Crystals of three elements: Fermi velocity and density of states near the Fermi level

The table lists Fermi velocity and density of states near the Fermi level for 10 crystals of three elements, calculated with r2SCAN in GPAW. The crystal structures were relaxed beforehand with LDA. Unlike the other values, the mean atomic mass is not computed. It is derived from the formula.

| crystal | structure | mean Fermi velocity (×10⁵ m/s) | mean atomic mass (u) | DOS within 0.2 eV of the Fermi level (states/eV per atom) |
|---|---|---|---|---|
| TiAlMo2 | Heusler | 3.203 | 66.69 | 1.394 |
| TiAlW2 | Heusler | 2.936 | 110.63 | 1.393 |
| NiCuRh2 | Cm | 2.195 | 82.01 | 1.331 |
| TiAlRu2 | Heusler | 3.515 | 69.25 | 0.833 |
| InIrBi | half-Heusler | 7.194 | 172.01 | 0.449 |
| TiNbGa2 | Pmmm | 5.223 | 70.05 | 0.434 |
| GaCuSe2 | P4/mmm | 7.713 | 72.80 | 0.372 |
| GaSbN2 | P-4m2 | 4.425 | 54.87 | 0.350 |
| CuBSe2 | P3m1 | 3.368 | 58.07 | 0.211 |
| Si2GeC | R3m | 8.604 | 35.20 | 0.209 |

- The density of states near the Fermi level of TiAlMo2, 1.394 states/eV per atom, is the highest in the table. That of Si2GeC, 0.209 states/eV per atom, is the lowest.
- In most cases, the higher the density of states near the Fermi level, the lower the Fermi velocity.
- One exception: InIrBi, with density of states near the Fermi level 0.449 states/eV per atom, has a Fermi velocity of 7.194 ×10⁵ m/s, while CuBSe2, with density of states near the Fermi level 0.211 states/eV per atom, has 3.368 ×10⁵ m/s. So InIrBi has the higher density of states near the Fermi level but its Fermi velocity is higher.
- Similar density of states near the Fermi level, different Fermi velocity: CuBSe2 (0.211 states/eV per atom, 3.368 ×10⁵ m/s) and Si2GeC (0.209 states/eV per atom, 8.604 ×10⁵ m/s).